## Calculated mean nearest-neighbour distance, density and formation energy for crystals that contain lanthanum

For 13 crystals that contain lanthanum, mean nearest-neighbour distance, density and formation energy were calculated with r2SCAN using VASP. The results are listed below. Mean atomic mass comes directly from the chemical formula, not from the calculations.

```
crystal             mean nearest-neighbour distance (Å)  density (g/cm³)  formation energy (eV/atom)  mean atomic mass (u)
La3YTa2Nb2O16 (C2)                                1.974            6.730                       -3.53                 54.56
La2YAlO6 (P2_1)                                   2.018            5.439                       -3.73                 48.97
La2YTaO7 (Cmmm)                                   2.151            6.764                       -3.64                 59.97
La2YScO6 (P3m1)                                   2.286            5.893                       -3.69                 50.77
LaIr3 (R-3m)                                      2.751           15.974                       -0.60                178.89
La2BeSb2Te (P-6m2)                                2.763            4.670                       -0.83                109.66
LaMgGe (I4_1md)                                   2.860            5.037                       -0.65                 78.61
La3GaIn2Pt3 (Amm2)                                2.889           10.313                       -1.12                144.59
La2In3Pt3 (Amm2)                                  2.897           10.729                       -0.81                150.94
La2Hg3Pt3 (Amm2)                                  2.912           13.168                       -0.72                183.10
La4Se3S (Pm-3m)                                   3.026            6.180                       -2.30                103.08
LaAgSb2 (P4/nmm)                                  3.039            7.587                       -0.86                122.58
La2In8Ir (P4/mmm)                                 3.080            8.287                       -0.56                126.24
```

La2In8Ir has the highest formation energy, -0.56 eV/atom, and La2YAlO6 the lowest, -3.73 eV/atom. The table shows a tendency for formation energy to be higher where mean atomic mass is higher. An exception: La3GaIn2Pt3 has a mean atomic mass of 144.59 u against 78.61 u for LaMgGe, so the higher value, but a formation energy of -1.12 eV/atom against -0.65 eV/atom, which is lower. Calculations like these say nothing about whether every crystal here can be made, and some are known only on paper.